Net spin moment per atom and density of states near the Fermi level across sheets that contain iron

The table below has 6 sheets that contain iron in it. The columns are net spin moment per atom and density of states near the Fermi level. None of it is measured. It all comes from rVV10 runs in VASP.

\begin{tabular}{lrrr}
\hline
crystal & form & net moment per atom (μB) & DOS within 0.2 eV of the Fermi level (states/eV per atom) \\
\hline
CdFeBr4 & single layer & 0.667 & 0.595 \\
Fe2P2Se3S3 & single layer & 0.767 & 0.637 \\
MnFePBr & 2 layers & 0.978 & 0.682 \\
FeI2 & single layer & 1.333 & 1.139 \\
FeBr2 & single layer & 1.333 & 1.004 \\
FeClO & single layer & 1.336 & 0.974 \\
\hline
\end{tabular}

Put the density of states near the Fermi level next to the net spin moment per atom. Mostly, when one goes up, so does the other. The trend isn't perfect. Compare FeI2 with FeClO. Density of states near the Fermi level: 1.139 states/eV per atom and 0.974 states/eV per atom. Net spin moment per atom: 1.333 μB and 1.336 μB. So FeI2 has the higher density of states near the Fermi level, but its net spin moment per atom is smaller.